Calculated density of states near the Fermi level and formation energy are tabulated for 10 crystals of space group P-3m1. Calculations were done with PBEsol in VASP. The mean atomic mass column is fixed by composition and is not a result of the calculations.

```
crystal   DOS within 0.2 eV of the Fermi level (states/eV per atom)  formation energy (eV/atom)  mean atomic mass (u)
Sc2BN3                                                        0.016                     −0.9261                  23.8
CoPt2Si6                                                      0.179                     −0.5407                  68.6
SrIn2H2                                                       0.055                     −0.3175                  63.9
YbAl2Sb2                                                      0.273                     −0.3169                  94.1
Li5Al4                                                        0.146                     −0.1845                  15.8
Pd2Pb3                                                        0.445                     −0.1448                 166.9
AuSn2Sb                                                       0.458                     −0.0714                 139.0
Lu2MgC2                                                       0.051                     −0.0549                  79.7
TiTa                                                          1.431                      0.1603                 114.4
In2BSb3                                                       0.442                      0.3360                 101.0
```

TiTa has the highest density of states near the Fermi level in the table, at 1.431 states/eV per atom. Sc2BN3 has the lowest, at 0.016 states/eV per atom. A higher density of states near the Fermi level mostly goes with a higher mean atomic mass here. Against this trend, the mean atomic mass of Li5Al4 (15.8 u) is lower than that of Lu2MgC2 (79.7 u), even though the density of states near the Fermi level of Li5Al4 (0.146 states/eV per atom) is higher than that of Lu2MgC2 (0.051 states/eV per atom). Pd2Pb3 and In2BSb3 have nearly the same density of states near the Fermi level (0.445 states/eV per atom and 0.442 states/eV per atom), but their mean atomic mass differs clearly: 166.9 u against 101.0 u.